The band gap, ionisation energy and electron affinity of films that contain selenium

None of the values in this table are measured. The band gap, ionisation energy and electron affinity of these 8 films that contain selenium come from TPSS calculations carried out in VASP 6.6.1. Keep in mind that the structures were not relaxed with the same method: the relaxation was done with PBEsol.

```
crystal,crystal structure,film,band gap (eV),ionisation energy (eV),electron affinity (eV)
Pb2SeS(11-20),P3m1,8.4 Å,0.9,4.39,3.51
Ag2Se(100),P2_12_12_1,4.5 Å,1.4,5.45,4.06
ZnCd2SeS2(100),I-4m2,4.1 Å,2.2,5.61,3.45
CdSe(110),zinc blende,12.9 Å,1.4,5.70,4.34
Zr2SeO3(100),–,"10 Å, Se at the surface",0.8,5.76,4.98
MgZn3Se2S2(11-20),P3m1,9.8 Å,2.5,5.87,3.34
Zn2SeS(11-20),R3m,3.9 Å,2.9,5.94,3.05
MgZn3SeS3(010),Cm,7.8 Å,2.9,6.19,3.28
```

- A larger band gap usually goes with a smaller electron affinity in this table. This is a tendency, and it has exceptions.
- CdSe(110) and Pb2SeS(11-20) run against this: CdSe(110) has the larger band gap (1.4 eV against 0.9 eV), yet its electron affinity is larger (4.34 eV against 3.51 eV).
- If we split the table, the 4 crystals that contain zinc average 2.6 eV in band gap, and the rest average 1.1 eV.